**Calculated band gap, formation energy and lattice parameter a for crystals of space group P6_3/mmc**

This table records the calculated band gap, formation energy and lattice parameter a for 7 crystals of space group P6_3/mmc. All calculations were done with AM05 in Quantum ESPRESSO.

```
crystal,band gap (eV),formation energy (eV/atom),a (Å)
Zr2RuB,0.0,-0.21,3.26
Zr2RuC,0.0,-0.48,3.21
Zr2RuN,0.0,-0.97,3.17
YN,0.6,-1.64,3.99
SrO,2.8,-2.65,4.25
Zr2RuSi,0.0,-0.26,3.31
LaN,0.3,-1.25,4.27
```

The highest formation energy in the table was found for Zr2RuB (-0.21 eV/atom), the lowest formation energy for SrO (-2.65 eV/atom). A higher formation energy tended to go with a smaller band gap in this set. Among the crystals in the table, 4 contain zirconium. Their mean formation energy came to -0.48 eV/atom, while the remaining crystals averaged -1.85 eV/atom.